**Results for crystals of space group P3m1 that contain carbon: lattice parameter a and formation energy**

We calculated the lattice parameter a and formation energy of 13 crystals of space group P3m1 that contain carbon with rev-vdW-DF2, using VASP. The results are collected in the table. The mean atomic mass is given by the formula of each crystal and was not computed.

```
crystal      mean atomic mass (u)  a (Å)  formation energy (eV/atom)
HfPbSeC                     119.2  3.688                       0.005
Hf3Ta3Ge2C4                 106.0  3.381                      −0.049
HfPbCO                      103.4  3.675                      −0.671
Si2Pb3C3                     89.2  3.265                       0.525
SiGePbC                      80.0  3.602                       0.753
Ge2Sn5C5                     66.6  3.201                       1.180
Si3Sn2C                      55.6  3.888                       0.368
TaSi7Ge4C4                   44.8  3.034                       0.167
HfSi5SnC5                    41.5  3.109                      −0.094
Zr2Si6Ge3C5                  39.3  3.266                       0.053
TaSi3C4                      39.2  3.143                      −0.084
NbSi3C4                      28.2  3.141                      −0.051
VSi3C4                       22.9  3.093                      −0.104
```

On the whole, a larger lattice parameter a goes together with a higher mean atomic mass in this table. Compare Si3Sn2C with Hf3Ta3Ge2C4. The lattice parameter a of Si3Sn2C is larger (3.888 Å against 3.381 Å), while its mean atomic mass is lower (55.6 u against 106.0 u), contrary to the tendency. The series VSi3C4 3.093 Å, NbSi3C4 3.141 Å, TaSi3C4 3.143 Å replaces one element by the next heavier member of its group each time. The lattice parameter a grows with every replacement.

Keep in mind that such calculations cannot tell us whether every one of these crystals can actually be made. Some are known only on paper.